**Films with (11-20) faces that contain sulfur, surface energy and mean nearest-neighbour distance**

I calculated the surface energy and mean nearest-neighbour distance of 15 films with (11-20) faces that contain sulfur with MACE-MPA-0, using MACE 0.3.16, and collected the results in the table below.

| crystal | crystal structure | film | surface energy (J/m²) | mean nearest-neighbour distance (Å) |
|---|---|---|---|---|
| KBiS2(11-20) | R-3m | 6.2 Å | 0.5 | 2.888 |
| SnPb2SeS2(11-20) | P3m1 | 8.5 Å | 0.2 | 2.733 |
| CdPbTeS(11-20) | R3m | 4.2 Å | 0.1 | 2.694 |
| NaInS2(11-20) | R-3m | 5.7 Å | 0.5 | 2.595 |
| Sc3S2(11-20) | R-3m | 7.1 Å | 1.0 | 2.493 |
| NbS(11-20) | NiAs type | 9.8 Å | 0.9 | 2.455 |
| Mg3ZnS4(11-20) | P-6m2 | 4.2 Å | 0.5 | 2.382 |
| MgZn3Se2S2(11-20) | P3m1 | 8.0 Å | 0.3 | 2.373 |
| Zn2SeS(11-20) | R3m | 5.9 Å | 0.4 | 2.342 |
| ZnS(11-20) | P6_3mc | 3.8 Å | 0.3 | 2.275 |
| CrCuS2(11-20) | R3m | 3.5 Å | 0.4 | 2.247 |
| Be2Cd2TeS3(11-20) | P3m1 | 3.9 Å | 0.0 | 2.245 |
| In2CS(11-20) | R3m | 3.8 Å | 0.5 | 2.208 |
| NiS(11-20) | R3m | 4.7 Å | 0.6 | 2.172 |
| Al2CS(11-20) | R3m | 8.5 Å | 1.0 | 1.966 |

In this table KBiS2(11-20) reaches the largest mean nearest-neighbour distance, 2.888 Å, while Al2CS(11-20) has the smallest mean nearest-neighbour distance, 1.966 Å. Across this table, the mean nearest-neighbour distance shows no clear dependence on the surface energy.